**Maximum atomic spin moment, degree of spin polarisation near the Fermi level and density of states near the Fermi level of crystals that contain copper**

Below are 11 crystals that contain copper. We calculated their maximum atomic spin moment, degree of spin polarisation near the Fermi level and density of states near the Fermi level with LAK, using VASP 6.6.1. Before these calculations, the structures were relaxed with a different method, PBEsol.

```
crystal     structure  max. spin moment of an atom (μB)  degree of spin polarisation (%)  DOS within 0.2 eV of the Fermi level (states/eV per atom)
CuF2         P4_2/mnm                               0.8                           100.00                                                      0.488
Mn3Zn4Cu         Cmmm                               3.6                            39.40                                                      0.530
CoCu3            R-3m                               2.0                            32.38                                                      0.397
Sr2CoCuO6      P4/mmm                               2.4                            46.07                                                      0.415
InCo3NiCu3      P-6m2                               1.9                            63.59                                                      0.704
CoNi2Cu          P2/m                               2.0                            59.29                                                      0.660
Al2CoCu2          R3m                               1.7                            16.75                                                      0.348
In2CoCu        P4/mmm                               1.3                            45.94                                                      0.386
Fe3NiCuPt          Pm                               3.0                            55.06                                                      0.555
ZnCo3NiCu3      P-6m2                               2.0                            54.31                                                      0.677
CoCuPd          P-3m1                               2.1                            58.08                                                      0.656
```

Of all crystals in the table, InCo3NiCu3 has the highest density of states near the Fermi level (0.704 states/eV per atom). Al2CoCu2 has the lowest density of states near the Fermi level (0.348 states/eV per atom). As a rule, a higher density of states near the Fermi level comes with a higher degree of spin polarisation near the Fermi level. There may be exceptions. Take ZnCo3NiCu3 and CuF2. The density of states near the Fermi level of ZnCo3NiCu3 is higher (0.677 states/eV per atom vs. 0.488 states/eV per atom), but its degree of spin polarisation near the Fermi level is lower (54.31 % vs. 100.00 %). This goes against the trend. 4 crystals in the table contain nickel. Their mean density of states near the Fermi level is 0.649 states/eV per atom. For the others, the mean is 0.460 states/eV per atom.